# The density, mean nearest-neighbour distance, maximum zone-centre phonon frequency without LO shift and formation energy of crystals that contain zinc

The 10 crystals that contain zinc in the table below were calculated with PBE in CP2K 2026.2, and for each we give the density, mean nearest-neighbour distance, maximum zone-centre phonon frequency without LO shift and formation energy.

| crystal | structure | density (g/cm³) | mean nearest-neighbour distance (Å) | max. phonon at Γ, no LO shift (cm⁻¹) | formation energy (eV/atom) |
|---|---|---|---|---|---|
| Y2ZnSe4 | spinel | 4.83 | 2.6322 | 230.41 | -1.5391 |
| ZnSnAsP | Cc | 4.81 | 2.4708 | 321.89 | -0.1902 |
| ZnSiO3 | Pnma | 5.46 | 1.8553 | 782.81 | -1.9675 |
| ZnO | zinc blende | 5.44 | 2.0052 | 359.72 | -1.4203 |
| Zn2TeS | P-4m2 | 4.86 | 2.4803 | 249.65 | -0.5721 |
| ZnS | wurtzite | 3.99 | 2.3611 | 322.56 | -0.8106 |
| Hf4ZnPt | C2/m | 13.68 | 2.8873 | 171.53 | -0.4830 |
| Zn2TeSe | R3m | 5.22 | 2.5429 | 203.91 | -0.5847 |
| BaSrZn2Ge2 | P-6m2 | 5.09 | 2.8628 | 189.88 | -0.4966 |
| ZnHgSiS4 | I-4 | 4.29 | 2.2420 | 506.85 | -0.5882 |

Looking at the maximum zone-centre phonon frequency without LO shift, the largest value belongs to ZnSiO3 (782.81 cm⁻¹) and the smallest to Hf4ZnPt (171.53 cm⁻¹). As a rule, though not a strict one, the mean nearest-neighbour distance decreases as the maximum zone-centre phonon frequency without LO shift increases. One departure concerns Y2ZnSe4 and Zn2TeSe. With 230.41 cm⁻¹, Y2ZnSe4 has a higher maximum zone-centre phonon frequency without LO shift than Zn2TeSe with 203.91 cm⁻¹, but its mean nearest-neighbour distance is larger: 2.6322 Å compared with 2.5429 Å.